# Results for crystals of two elements: volume per atom and density

The table lists the volume per atom and density of 11 crystals of two elements, calculated with PBE in the unnamed plane-wave code. The mean atomic mass came from the formula, not from the calculations.

| crystal | volume per atom (Å³) | mean atomic mass (u) | density (g/cm³) |
|---|---|---|---|
| FeCo (CsCl type) | 11.51 | 57.4 | 8.3 |
| TlSe2 (R3m) | 26.25 | 120.8 | 7.6 |
| AuPb5 (P4/mmm) | 37.83 | 205.5 | 9.0 |
| YSe2 (fluorite) | 26.89 | 82.3 | 5.1 |
| Hg2O (Pmmm) | 18.21 | 139.1 | 12.7 |
| Zr2F (P4_2/nmc) | 18.85 | 67.1 | 5.9 |
| CuH3 (Fm-3m) | 5.35 | 16.6 | 5.2 |
| HfPt2 (P6/mmm) | 17.42 | 189.6 | 18.1 |
| MoSb (zinc blende) | 28.73 | 108.9 | 6.3 |
| BeS (P6_422) | 13.44 | 20.5 | 2.5 |
| Ca3H2 (P-3m1) | 27.08 | 24.5 | 1.5 |

Of all entries, the density was highest for HfPt2 (18.1 g/cm³) and lowest for Ca3H2 (1.5 g/cm³). A higher density tended to go with a higher mean atomic mass. This did not hold for FeCo and YSe2. FeCo had a higher density (8.3 g/cm³, against 5.1 g/cm³ for YSe2), and yet its mean atomic mass was lower: 57.4 u against 82.3 u. With a volume per atom of 26.89 Å³ against 11.51 Å³, YSe2 ended up less dense than FeCo despite its heavier atoms. The tendency also failed for CuH3 and Ca3H2. Here CuH3 was the crystal with the higher density, 5.2 g/cm³ compared with 1.5 g/cm³, and still its mean atomic mass was lower than that of Ca3H2: 16.6 u against 24.5 u. The volume per atom was 27.08 Å³ for Ca3H2 and 5.35 Å³ for CuH3. That difference explained why Ca3H2 was the less dense one even though its atoms were heavier. Densities from PBE are usually slightly too low, since its volumes are slightly larger than measured.